Mean nearest-neighbour distance and band gap across crystals that contain aluminium

Calculations with revPBE+D3(BJ) in GPAW gave the mean nearest-neighbour distance and band gap listed here. The table holds 10 crystals that contain aluminium.

```
crystal   structure  mean nearest-neighbour distance (Å)  band gap (eV)
AlGaBi2        P3m1                               2.7328            0.0
AlGaBiSb       P3m1                               2.6750            0.0
Al2GaSb3       P3m1                               2.6438            0.7
AlInSbP        Pmm2                               2.5027            0.4
Al2GaP3        P3m1                               2.3510            1.6
AlP        wurtzite                               2.3481            2.0
MgAl2C2       P-3m1                               2.0875            1.7
AlGaH6         Imma                               1.7299            1.3
AlH3          Fd-3m                               1.7106            3.4
AlH3           R-3c                               1.7082            2.9
```

Mean nearest-neighbour distance and band gap tend to move in opposite directions. Where the mean nearest-neighbour distance is larger, the band gap is usually smaller. AlP and AlGaH6 are one exception. The mean nearest-neighbour distance of AlP is larger (2.3481 Å against 1.7299 Å). But its band gap is larger (2.0 eV against 1.3 eV). AlGaH6 and AlH3 (Fd-3m) have nearly the same mean nearest-neighbour distance: 1.7299 Å and 1.7106 Å. Their band gap differs clearly: 1.3 eV against 3.4 eV. The mean nearest-neighbour distance ranges from 1.7082 Å for AlH3 (R-3c) to 2.7328 Å for AlGaBi2.